Comparing band gap and net spin moment per atom among crystals that contain chromium

Here we look at 16 crystals that contain chromium. Their band gap and net spin moment per atom, as listed below, are results of calculations with PW91, performed in SIESTA 5.4.2. The geometry of each crystal was fixed in advance by a relaxation with PBE. Unlike the other columns, the mean atomic mass does not come from the calculations but from the formula of each crystal.

| crystal | structure | mean atomic mass (u) | band gap (eV) | net moment per atom (μB) |
|---|---|---|---|---|
| Rb2KCrF6 | Fm-3m | 37.6 | 2.47 | 0.30 |
| K2NaCrF6 | Fm-3m | 26.7 | 2.34 | 0.30 |
| NaCrO2 | C2/m | 26.7 | 1.84 | 0.00 |
| KCrSe2 | R-3m | 62.3 | 0.91 | 0.75 |
| MgCr2Se4 | spinel | 63.5 | 0.81 | 0.86 |
| CrInO3 | Pna2_1 | 43.0 | 0.58 | 0.60 |
| CrFeO3 | R32 | 31.2 | 0.48 | 0.00 |
| CsCrP2Te7 | C2 | 103.6 | 0.29 | 0.27 |
| CsCrAsPTe7 | P1 | 107.6 | 0.27 | 0.27 |
| CsCrAs2Te7 | C2 | 111.6 | 0.26 | 0.27 |
| VCr2AlO6 | R3 | 27.8 | 0.20 | 0.80 |
| TiCrCo4 | F-43m | 55.9 | 0.00 | 1.34 |
| TaCrMoC3 | P3m1 | 60.8 | 0.00 | 0.29 |
| Hf2CrN3 | P-3m1 | 75.2 | 0.00 | 0.34 |
| Ti2CrN3 | Immm | 31.6 | 0.00 | 0.34 |
| TaCrN2 | P-3m1 | 65.2 | 0.00 | 0.37 |

The net spin moment per atom does not follow the band gap in any clear way here.

Calculations of this kind do not tell us whether all of these crystals can actually be made. Some of them exist only on paper.